For 9 crystals that contain tin I ran HSEsol calculations in VASP 6.6.1. The table shows the resulting band gaps. The structures were relaxed beforehand with PBE, not with the method used for these values. The mean atomic mass isn't a calculated result. It follows directly from the formula.

```
crystal,structure,band gap (eV),mean atomic mass (u)
Sn3As4,P6_3/m,0.00,94
ZnSnAs2,P3m1,0.00,83
SiSn,wurtzite,0.63,73
MgSnAs2,Ima2,0.00,73
TiSnPb2O6,R3m,4.07,68
SnPbF4,P2_1,4.23,67
SnO2,Pbca,2.53,50
SnO2,P6_222,3.46,50
Ca2ZrSnO6,P4/mmm,4.09,39
```

In general, the mean atomic mass goes down as the band gap goes up. Where the band gap is larger, the mean atomic mass tends to be lower. I'd point to TiSnPb2O6 and SnO2 (Pbca) as one exception. The band gap is 4.07 eV for TiSnPb2O6 and 2.53 eV for SnO2 (Pbca), while the mean atomic mass is 68 u for TiSnPb2O6 and 50 u for SnO2 (Pbca), so the mean atomic mass of TiSnPb2O6 is higher despite its larger band gap. The 3 crystals that contain arsenic have a mean band gap of 0.00 eV, the others one of 3.17 eV. With a band gap of 4.07 eV for TiSnPb2O6 and 4.09 eV for Ca2ZrSnO6, the two are close, yet the mean atomic mass comes out at 68 u and 39 u.